For 9 crystals of two elements, the density of states near the Fermi level and mean nearest-neighbour distance were computed at the PBE level with CP2K. The results are collected in the table. No calculation is required for the mean atomic mass, which is determined by the formula.

| crystal | structure | DOS within 0.2 eV of the Fermi level (states/eV per atom) | mean nearest-neighbour distance (Å) | mean atomic mass (u) |
|---|---|---|---|---|
| Ta3Se4 | C2/m | 0.5 | 2.612 | 122.7 |
| TiRe | Cmmm | 1.0 | 2.663 | 117.0 |
| TaV | Cmmm | 1.7 | 2.707 | 115.9 |
| WC | P6_3mc | 0.4 | 2.004 | 97.9 |
| GaMo3 | Pm-3n | 0.5 | 2.565 | 89.4 |
| Pd2Si | antifluorite | 0.6 | 2.488 | 80.3 |
| Fe3Pd | Cu3Au type | 1.1 | 2.645 | 68.5 |
| Si2Ge | P6_3/mmc | 0.5 | 2.622 | 42.9 |
| V2S5 | Cmmm | 0.5 | 2.271 | 37.5 |

Among the crystals listed, TaV has the highest density of states near the Fermi level, at 1.7 states/eV per atom, and WC the lowest, at 0.4 states/eV per atom. Crystals with a higher density of states near the Fermi level tend to have a larger mean nearest-neighbour distance as well. An exception is formed by Pd2Si and Si2Ge: the density of states near the Fermi level of Pd2Si (0.6 states/eV per atom) is higher than that of Si2Ge (0.5 states/eV per atom), yet its mean nearest-neighbour distance (2.488 Å) is smaller than that of Si2Ge (2.622 Å).